Density of states near the Fermi level and Fermi velocity across crystals that contain platinum

The table lists the density of states near the Fermi level and Fermi velocity of 16 crystals that contain platinum, calculated with WC in FLEUR. The crystal structures come from an earlier relaxation with PBEsol. The mean atomic mass does not come from the calculations. It follows directly from the formula.

| crystal | structure | mean atomic mass (u) | DOS within 0.2 eV of the Fermi level (states/eV per atom) | mean Fermi velocity (×10⁵ m/s) |
|---|---|---|---|---|
| PtBi | NiAs type | 202.0 | 0.456 | 9.026 |
| PtPb | NiAs type | 201.1 | 0.487 | 7.935 |
| Hg2Pt | P4/mmm | 198.8 | 0.301 | 10.272 |
| PdPt2 | Immm | 165.5 | 1.827 | 3.279 |
| CuPt2Pb | Heusler | 165.2 | 0.545 | 6.890 |
| PtSn | NiAs type | 156.9 | 0.367 | 9.663 |
| Pt2Si | I4/mmm | 139.4 | 0.247 | 10.518 |
| PtGe | NiAs type | 133.9 | 0.439 | 7.817 |
| PdPtGe | I-4m2 | 124.7 | 0.276 | 9.777 |
| CoCuPt | P3m1 | 105.9 | 0.917 | 3.731 |
| FeCoPt | Imm2 | 103.3 | 1.114 | 2.736 |
| FeNiPt | Imm2 | 103.2 | 0.867 | 3.353 |
| Cu3Pt | Pmmm | 96.4 | 0.357 | 6.672 |
| AlCuPt | P3m1 | 95.2 | 0.453 | 6.851 |
| FeCoNiPt | P2/m | 92.1 | 0.871 | 3.309 |
| Fe2NiPt | Pmmm | 91.4 | 0.625 | 4.113 |

In general, where the Fermi velocity is higher, the density of states near the Fermi level is lower. One exception is PtBi compared with Cu3Pt. Its Fermi velocity is higher (9.026 ×10⁵ m/s against 6.672 ×10⁵ m/s), while its density of states near the Fermi level is higher (0.456 states/eV per atom against 0.357 states/eV per atom). Another exception involves PtPb and AlCuPt. PtPb shows the higher Fermi velocity, 7.935 ×10⁵ m/s versus 6.851 ×10⁵ m/s, but its density of states near the Fermi level of 0.487 states/eV per atom is higher than the 0.453 states/eV per atom of AlCuPt. PdPt2 and FeCoNiPt agree closely in Fermi velocity at 3.279 ×10⁵ m/s and 3.309 ×10⁵ m/s, but their densities of states near the Fermi level of 1.827 states/eV per atom and 0.871 states/eV per atom are clearly apart. For the 4 crystals that contain iron, the Fermi velocity averages 3.378 ×10⁵ m/s. The rest average 7.703 ×10⁵ m/s.